# Survey of mean nearest-neighbour distance and surface energy in films with (110) faces

Using UPET with PET-OMAD-S, we computed the mean nearest-neighbour distance and surface energy for a set of 9 films with (110) faces, listed in the table that follows.

```
crystal	crystal structure	film	mean nearest-neighbour distance (Å)	surface energy (J/m²)
BN(110)	zinc blende	19.1 Å	1.540	3.046
HfTaC2(110)	P4/mmm	9.0 Å	2.197	1.753
LiCdAg2(110)	Heusler	6.9 Å	2.742	0.840
LiI(110)	rock salt	4.3 Å	2.679	0.156
TiN(110)	rock salt	10.4 Å	2.039	3.043
SiO2(110)	C222_1	13.1 Å	1.589	1.796
TiTaSi4(110)	C2/m	3.4 Å	2.405	2.217
PbSe(110)	rock salt	17.4 Å	2.903	0.389
ZnO(110)	rock salt	15.1 Å	2.077	1.564
```

Crystals with a larger mean nearest-neighbour distance mostly have a lower surface energy, though the trend is not strict. Not every crystal fits, though. TiTaSi4(110) has a mean nearest-neighbour distance of 2.405 Å against 2.077 Å for ZnO(110), but its surface energy, at 2.217 J/m², is higher than the 1.564 J/m² of ZnO(110). At the top of the range, the mean nearest-neighbour distance of PbSe(110) is largest, at 2.903 Å. At the bottom sits BN(110), with 1.540 Å. Close in mean nearest-neighbour distance (2.039 Å and 2.077 Å), TiN(110) and ZnO(110) still end up well apart in surface energy (3.043 J/m² and 1.564 J/m²).